Calculated defect formation energy, outward shift of the neighbours, gap between filled and empty levels and maximum shift of a host atom of point defects in crystals that contain zinc

For 11 point defects in crystals that contain zinc, the table reports the defect formation energy, outward shift of the neighbours, gap between filled and empty levels and maximum shift of a host atom. All entries come from PBEsol calculations that we run in VASP.

```
crystal       crystal structure                                             defect  defect formation energy (eV)  mean outward shift of neighbours (Å)  gap between filled and empty levels (eV)  max. shift of a host atom (Å)
Zn2AlGa3O8                 R-3m                Ga-on-Zn antisite, cell of 28 atoms                          1.10                                   0.0                                       0.0                          0.053
ZnCdSeS                  Pmc2_1                 Se-on-S antisite, cell of 32 atoms                          0.19                                   0.1                                       1.0                          0.099
CdZnS2                     P3m1  Cd-on-Zn antisite (site 2 of 2), cell of 32 atoms                          0.34                                   0.1                                       1.3                          0.142
MgZn3HgS5                   R3m  Hg-on-Zn antisite (site 1 of 3), cell of 30 atoms                          1.26                                   0.2                                       0.9                          0.186
Zn5CdO6                      R3          O vacancy (site 1 of 4), cell of 23 atoms                          4.10                                  −0.1                                       0.8                          0.236
Zn4Cd2Te3Se3               P3m1         Zn vacancy (site 1 of 4), cell of 35 atoms                          2.17                                  −0.2                                       0.0                          0.261
ZnHgS2                     P3m1                       Hg vacancy, cell of 35 atoms                          2.12                                  −0.2                                       0.0                          0.331
ZnCdTe2                    P3m1                       Zn vacancy, cell of 35 atoms                          2.12                                  −0.1                                       0.0                          0.352
Zn2PBr                      R3m                 P-on-Br antisite, cell of 28 atoms                          1.13                                  −0.4                                       0.0                          0.630
Zn6Te5Se                   P3m1         Te vacancy (site 1 of 5), cell of 35 atoms                          3.11                                  −0.4                                       0.6                          0.833
MgZn2Te3                  P-4m2         Te vacancy (site 1 of 4), cell of 23 atoms                          2.85                                  −0.3                                       1.3                          1.034
```

For the 4 entries that contain sulfur, the average outward shift of the neighbours comes to 0.1 Å, while the remaining entries average −0.2 Å. A larger outward shift of the neighbours mostly goes with a smaller maximum shift of a host atom in this set. Compared with the Ga-on-Zn antisite in Zn2AlGa3O8, the Hg-on-Zn antisite in MgZn3HgS5 has a larger outward shift of the neighbours (0.2 Å against 0.0 Å), yet a larger maximum shift of a host atom (0.186 Å against 0.053 Å), contrary to the trend. The defects here are neutral. Their energies assume that atoms are exchanged with the pure elements.